Computed formation energy and minimum direct gap for crystals of three elements

I calculated the formation energy and minimum direct gap of 8 crystals of three elements with r2SCAN in GPAW and list the results in the table below. Unlike the other columns, the mean atomic mass requires no calculation and is derived from the formula alone.

```
crystal   structure  mean atomic mass (u)  formation energy (eV/atom)  minimum direct gap (eV)
BeSiN2       Pca2_1                 16.28                     -1.2370                     5.36
ScTaO4         C2/c                 48.32                     -3.4293                     4.37
Mg3Se2S        P3m1                 43.82                     -1.5271                     3.39
Cs2SeBr6      Fm-3m                 91.58                     -1.2273                     2.36
W3MoO12          Cm                 52.47                     -2.2592                     1.52
Li4MgP2        R-3m                 16.29                     -0.6562                     1.24
BaLiP         P-6m2                 58.41                     -1.0561                     1.04
Tl2HgTe4        I-4                159.96                     -0.1823                     0.20
```

I find the largest minimum direct gap for BeSiN2 and the smallest for Tl2HgTe4, at 5.36 eV and 0.20 eV respectively. In general, the formation energy is lower where the minimum direct gap is larger, although the trend is not strict. Compare BeSiN2 and W3MoO12. The minimum direct gap of BeSiN2 is larger (5.36 eV against 1.52 eV), but its formation energy is higher (-1.2370 eV/atom against -2.2592 eV/atom), contrary to the tendency.